Calculated density and density of states near the Fermi level for crystals that contain mercury

The table below lists the density and density of states near the Fermi level of 9 crystals that contain mercury, all calculated with PBE in the unnamed plane-wave code.

| crystal | structure | density (g/cm³) | DOS within 0.2 eV of the Fermi level (states/eV per atom) |
|---|---|---|---|
| Mg2HgGeO4 | R3m | 5.600 | 0.18 |
| NaSrInHg | P4/nmm | 5.853 | 0.64 |
| Ti2HgO2 | P4mm | 6.130 | 0.81 |
| CaHg | CsCl type | 7.284 | 0.66 |
| CdHgTeS | P4/mmm | 7.761 | 0.29 |
| GaHgTeSe | P4/mmm | 7.779 | 0.42 |
| Hg2PbP2 | P-4m2 | 9.239 | 0.47 |
| InHg | WC type | 9.645 | 0.42 |
| CdHg2 | I4/mmm | 10.929 | 0.31 |

Of all the entries, CdHg2 shows the highest density (10.929 g/cm³) and Mg2HgGeO4 the lowest (5.600 g/cm³). In this table the density of states near the Fermi level and the density show no clear relation to each other.